Calculated substitution energy and gap between filled and empty levels of aluminium-doped crystals that contain arsenic

Using GPAW 26.7.0 with PBEsol, I obtained substitution energy and gap between filled and empty levels for 8 aluminium-doped crystals that contain arsenic. These are listed in the table.

\begin{tabular}{lrrrr}
\hline
crystal & crystal structure & defect & substitution energy (eV) & gap between filled and empty levels (eV) \\
\hline
Si3As4 & P31c & Al-doped, cell of 28 atoms & -0.6 & 0.000 \\
Ge3As4 & I-43d & Al-doped, cell of 28 atoms & -0.5 & 0.000 \\
MgGa2SnAs4 & I-42m & Al-doped, cell of 32 atoms & -0.3 & 0.394 \\
GaAs & wurtzite & Al-doped, cell of 48 atoms & -0.2 & 0.560 \\
Ga2InAs3 & Pmm2 & Al-doped, cell of 24 atoms & -0.2 & 0.081 \\
GaBAs2 & R3m & Al-doped, cell of 28 atoms & -0.2 & 0.298 \\
GeAsSe & – & Al-doped, sheet, cell of 24 atoms & 0.1 & 0.000 \\
Li4Zn4As3P & P-43m & Al-doped, cell of 24 atoms & 0.8 & 0.000 \\
\hline
\end{tabular}

Comparing the gap between filled and empty levels with the substitution energy, I find no consistent pattern. The largest value of substitution energy in this set, 0.8 eV, is that of Al-doped Li4Zn4As3P. The smallest, −0.6 eV, is that of Al-doped Si3As4. All defects are taken as neutral. Their energies refer to atoms exchanged with the pure elements.